### Density of states near the Fermi level, net spin moment per atom, degree of spin polarisation near the Fermi level and Fermi velocity of crystals that contain cadmium

The table below lists density of states near the Fermi level, net spin moment per atom, degree of spin polarisation near the Fermi level and Fermi velocity for 6 crystals that contain cadmium, all calculated with PBEsol in CP2K 2026.2.

| crystal | DOS within 0.2 eV of the Fermi level (states/eV per atom) | net moment per atom (μB) | degree of spin polarisation (%) | mean Fermi velocity (×10⁵ m/s) |
|---|---|---|---|---|
| MnCdCoSi (P4mm) | 0.39 | 0.644 | 2.5 | 4.250 |
| CdCoIrSi (P4mm) | 0.46 | 0.101 | 9.0 | 4.589 |
| CdFeIrPb (P4mm) | 0.82 | 0.669 | 45.9 | 2.513 |
| CdFeNiPb (P4mm) | 0.81 | 0.678 | 55.9 | 2.982 |
| CdFePtPb (P4mm) | 0.91 | 0.698 | 66.1 | 2.832 |
| CrCdTe2 (R3m) | 0.51 | 1.000 | 100.0 | 3.512 |

- Crystals with a higher density of states near the Fermi level mostly have a lower Fermi velocity, though not in every case.
- An exception shows up with CdCoIrSi, whose density of states near the Fermi level of 0.46 states/eV per atom is higher than that of MnCdCoSi (0.39 states/eV per atom). Its Fermi velocity, 4.589 ×10⁵ m/s, is nonetheless higher than the 4.250 ×10⁵ m/s of MnCdCoSi.
- For the 3 entries that contain lead, the mean density of states near the Fermi level comes to 0.85 states/eV per atom. The remaining crystals average 0.45 states/eV per atom.